### Calculated surface energy and band gap of films that contain zirconium

Every value in the table below is a calculated one: the unnamed code was used with r2SCAN+D3(BJ) to obtain the surface energy and band gap of 12 films that contain zirconium.

```
crystal        crystal structure    film  surface energy (J/m²)  band gap (eV)
Zr3Si(110)                P4_2/n   7.7 Å                  2.129          0.000
ZrAl3(100)                I4/mmm  10.0 Å                  2.078          0.000
ZrHfO4(100)                 Pmmn   3.6 Å                  1.259          4.178
ZrSO(100)                 P4/nmm   9.0 Å                  1.263          1.930
ZrO2(101)               P4_2/nmc   8.8 Å                  1.470          4.198
Zr2SiGe(100)              Pmn2_1   7.6 Å                  2.015          0.000
ZrTiO4(100)                 Pmma   7.8 Å                  1.018          2.831
Zr3O2(10-11)                R-3c  13.8 Å                  2.126          0.000
ScZrTaO6(100)             P4_2nm   7.2 Å                  1.524          3.866
LiZrTa(10-10)           P6_3/mmc  16.5 Å                  1.589          0.000
Zr4AgAu(110)              P4/mmm   6.9 Å                  2.124          0.000
ZrTiSi2(010)              Pmn2_1  20.1 Å                  2.945          0.000
```

The surface energy is highest for ZrTiSi2(010) (2.945 J/m²) and lowest for ZrTiO4(100) (1.018 J/m²). As a rule, though not without exceptions, the crystals whose band gap is larger have a lower surface energy. One exception is worth pointing out: ZrO2(101) has a larger band gap than ZrTiO4(100) (4.198 eV against 2.831 eV), but its surface energy is higher, 1.470 J/m² compared with 1.018 J/m². ScZrTaO6(100) and ZrSO(100) likewise do not follow this pattern. With 3.866 eV, ScZrTaO6(100) has a larger band gap than ZrSO(100), which has 1.930 eV, but the surface energy of ScZrTaO6(100) (1.524 J/m²) is higher than that of ZrSO(100) (1.263 J/m²). Taking the mean surface energy of the 3 crystals that contain silicon gives 2.363 J/m², and the same mean for all the others gives 1.606 J/m².